### Values of maximum atomic spin moment and gap between filled and empty levels for point defects in crystals that contain tantalum

This table lists the maximum atomic spin moment and gap between filled and empty levels of 14 point defects in crystals that contain tantalum, calculated with PBE in the unnamed code.

```
crystal      crystal structure                                      defect  max. spin moment of an atom (μB)  gap between filled and empty levels (eV)
NaLiTaNbO6                  R3                  Co-doped, cell of 40 atoms                              1.98                                       0.4
LuScTa2O8                   C2  Ta vacancy (site 1 of 2), cell of 23 atoms                              0.98                                       0.0
Li2TaNbO6                   R3                Nb vacancy, cell of 39 atoms                              0.84                                       0.0
Sc2TaNbO8                   P2  Sc vacancy (site 2 of 2), cell of 23 atoms                              0.81                                       0.0
TaInO4                    P2/c                In vacancy, cell of 23 atoms                              0.67                                       0.0
YTaO4                     P2_1                   N-doped, cell of 24 atoms                              0.52                                       0.8
Lu2TaNbO8                   P2                   N-doped, cell of 24 atoms                              0.47                                       0.7
Ba2TaAlO6               P4/mmm                Ta vacancy, cell of 39 atoms                              0.46                                       0.0
TaNbAl2N4O2                 P1                                     12.5% C                              0.39                                       0.9
TaCuO3                    Cmcm                Cu vacancy, cell of 29 atoms                              0.26                                       0.0
TaAlN2O                     Cc                   W-doped, cell of 30 atoms                              0.22                                       0.5
LiTaO3                     R3c                  Hg-doped, cell of 70 atoms                              0.20                                       0.3
Ba2LaTaO6                  R-3           Ta interstitial, cell of 31 atoms                              0.17                                       0.2
YScTa2O8                    P2                                     12.5% F                              0.14                                       0.1
```

Sorting by maximum atomic spin moment doesn't bring the gap between filled and empty levels into any clear order here.